### Calculated volume per atom, density and band gap across crystals that contain nitrogen

Below are 11 crystals that contain nitrogen. For each one the table gives the volume per atom, density and band gap, as calculated with PBEsol in the unnamed plane-wave code.

<table>
<tr><th>crystal</th><th>volume per atom (Å³)</th><th>density (g/cm³)</th><th>band gap (eV)</th></tr>
<tr><td>Hf2N (P4_2/mnm)</td><td>15.1</td><td>13.62</td><td>0.00</td></tr>
<tr><td>Ta3N (P-3m1)</td><td>14.5</td><td>15.92</td><td>0.00</td></tr>
<tr><td>Mg2NCl (R-3m)</td><td>13.9</td><td>2.93</td><td>2.36</td></tr>
<tr><td>P3N5 (C2/c)</td><td>12.4</td><td>2.72</td><td>3.53</td></tr>
<tr><td>YAl3N4 (Cm)</td><td>12.2</td><td>3.85</td><td>2.41</td></tr>
<tr><td>Al3InN4 (Pm)</td><td>11.6</td><td>4.50</td><td>2.08</td></tr>
<tr><td>W2N3 (P6_3/mmc)</td><td>11.5</td><td>11.83</td><td>0.00</td></tr>
<tr><td>Fe8N (I4/mmm)</td><td>10.6</td><td>8.03</td><td>0.00</td></tr>
<tr><td>W3N4 (Pm-3m)</td><td>10.4</td><td>13.82</td><td>0.00</td></tr>
<tr><td>GaN (P6_422)</td><td>10.4</td><td>6.70</td><td>1.47</td></tr>
<tr><td>ScAlN2 (I4_1/amd)</td><td>9.9</td><td>4.20</td><td>0.86</td></tr>
</table>

There is a general tendency for the density to be lower in crystals whose band gap is larger. Exceptions exist. Take YAl3N4: its band gap, 2.41 eV, is larger than that of Mg2NCl, 2.36 eV. Yet its density, 3.85 g/cm³, is higher than that of Mg2NCl, 2.93 g/cm³.